Results for films that contain arsenic: electron affinity, surface energy, ionisation energy and mean nearest-neighbour distance

Using VASP 6.6.1 with r2SCAN, I calculated the electron affinity, surface energy, ionisation energy and mean nearest-neighbour distance of 17 films that contain arsenic, as listed below.

| crystal | crystal structure | film | electron affinity (eV) | surface energy (J/m²) | ionisation energy (eV) | mean nearest-neighbour distance (Å) |
|---|---|---|---|---|---|---|
| Al5SbAs3P(11-20) | R3m | 4.0 Å | 3.62 | 0.625 | 5.88 | 2.3847 |
| AlGa2As2P(010) | Imm2 | 7.9 Å | 4.06 | 0.821 | 5.45 | 2.3864 |
| Ga6As5P(010) | Cm | 6.0 Å | 4.78 | 0.775 | 5.34 | 2.4082 |
| Al3Ga3Sb2As3P(010) | Cm | 12.3 Å | 4.07 | 0.671 | 5.18 | 2.4454 |
| RhAsTe(001) | P2_13 | 6.2 Å | 4.55 | 0.848 | 5.01 | 2.4651 |
| Al2GaSb2As(100) | Imm2 | 4.3 Å | 3.64 | 0.524 | 5.45 | 2.4794 |
| GaInAs2(11-20) | P3m1 | 6.2 Å | 4.29 | 0.551 | 5.49 | 2.4872 |
| Al4GaSb2As3(11-20) | R3m | 6.2 Å | 4.90 | 0.718 | 5.34 | 2.4878 |
| AlGa2Sb2As(100) | Imm2 | 4.3 Å | 4.04 | 0.523 | 5.11 | 2.5120 |
| Ga3Sb2As(100) | I-4m2 | 4.2 Å | 4.01 | 0.480 | 5.01 | 2.5128 |
| AlIn2As3(100) | I-4m2 | 8.4 Å | 3.88 | 0.645 | 5.25 | 2.5369 |
| AlIn2SbAs2(010) | Imm2 | 4.3 Å | 3.62 | 0.492 | 4.91 | 2.5558 |
| LiMgAs(110) | half-Heusler | 6.6 Å | 3.08 | 0.780 | 4.72 | 2.6049 |
| SbAs(11-20) | R3m | 10.1 Å | 4.58 | 0.522 | 4.82 | 2.6156 |
| InAs(110) | zinc blende | 8.6 Å | 3.98 | 0.563 | 5.14 | 2.6255 |
| BaAgAs(11-20) | P6_3/mmc | 4.6 Å | 2.44 | 0.726 | 3.44 | 2.7781 |
| LaAs(001) | rock salt | 15.5 Å | 3.75 | 0.633 | 3.82 | 3.0493 |

Crystals with a larger mean nearest-neighbour distance mostly had a lower ionisation energy. One exception was AlIn2As3(100): its mean nearest-neighbour distance was larger than that of RhAsTe(001) (2.5369 Å against 2.4651 Å), yet its ionisation energy was higher (5.25 eV against 5.01 eV).

Taking only the 4 crystals that contain phosphorus, I got a mean ionisation energy of 5.46 eV. The others gave a mean of 4.89 eV. The ionisation energy ranged from 3.44 eV for BaAgAs(11-20) up to 5.88 eV for Al5SbAs3P(11-20).